Band gaps calculated for crystals that contain platinum

Calculations with HSE06 in VASP give the band gaps of the 9 crystals that contain platinum listed in the table below. The structures used here are not relaxed with the present method but had been relaxed earlier with r2SCAN. The mean atomic mass in the table is not a result of the calculations. It follows directly from the formula.

| crystal | structure | band gap (eV) | mean atomic mass (u) |
|---|---|---|---|
| PtRu | P4/mmm | 0.0 | 148.1 |
| PtWMo2 | Amm2 | 0.0 | 142.7 |
| Al3Pt5 | Cmmm | 0.0 | 132.0 |
| PtS | P4_2/mmc | 1.6 | 113.6 |
| Al8Pt7Ru | Pm-3m | 0.0 | 105.2 |
| Ba3PtO4 | I4/mmm | 3.1 | 83.9 |
| Pt2PN3 | P2_1 | 1.0 | 77.2 |
| TiPt2SnS8 | C2/m | 1.2 | 67.8 |
| Rb2PtCl6 | Fm-3m | 3.3 | 64.3 |

The mean atomic mass tends to run against the band gap. Crystals whose band gap is larger mostly show a lower mean atomic mass, though not in every case. One departure from the rule is found in PtS, whose band gap of 1.6 eV is larger than the 1.0 eV of Pt2PN3, while its mean atomic mass of 113.6 u is higher than the 77.2 u of Pt2PN3.